## The maximum atomic spin moment, volume per atom and formation energy of crystals that contain molybdenum

For 6 crystals that contain molybdenum, the maximum atomic spin moment, volume per atom and formation energy were calculated with PBEsol using Quantum ESPRESSO 7.5, and the results are collected in the following table.

```
crystal    structure  max. spin moment of an atom (μB)  volume per atom (Å³)  formation energy (eV/atom)
MoP2            Pa-3                              1.30                 17.22                       0.221
TiV3Mo8        P-4m2                              0.62                 15.86                       0.278
FeNiMo          P3m1                              2.36                 12.48                       0.220
Mn2MoSiO7         Cm                              3.82                 12.23                      -2.030
Sr2FeMoO6      Fm-3m                              3.52                 12.12                      -2.408
Sr2TiMoO6       I4/m                              0.00                 12.05                      -2.902
```

Crystals with a higher formation energy tend to have a larger volume per atom as well, although the relation is not strict. Not every pair follows this rule. With 0.278 eV/atom against 0.221 eV/atom, TiV3Mo8 has a higher formation energy than MoP2, but its volume per atom is smaller: 15.86 Å³ compared with 17.22 Å³. Among the crystals in the table, MoP2 has the largest volume per atom, at 17.22 Å³, and Sr2TiMoO6 the smallest, at 12.05 Å³.